For 11 crystals of space group I-4m2 that contain oxygen, I computed the formation energy, band gap and volume per atom with the unnamed code at the PBEsol level, and the results are collected in the following table.

| crystal | formation energy (eV/atom) | band gap (eV) | volume per atom (Å³) |
|---|---|---|---|
| ThHfSi2O8 | -3.273 | 4.7 | 12.0 |
| LuScTa2O8 | -3.081 | 4.0 | 13.4 |
| Li2YInO4 | -2.357 | 2.6 | 11.6 |
| TiSnO4 | -2.360 | 2.4 | 12.7 |
| LaTaO4 | -3.155 | 2.4 | 16.0 |
| NaLaTa2O7 | -2.975 | 2.3 | 14.6 |
| SrCu4PbO4 | -1.018 | 1.3 | 14.5 |
| VSbO4 | -1.761 | 0.0 | 12.4 |
| TaGaCu4O8 | -1.246 | 0.0 | 11.5 |
| CsTlOs4O12 | -1.176 | 0.0 | 14.3 |
| CsRbOs4O12 | -1.301 | 0.0 | 14.4 |

The volume per atom is largest for LaTaO4 and smallest for TaGaCu4O8, with values of 16.0 Å³ and 11.5 Å³. The volume per atom does not follow the band gap in any evident way here.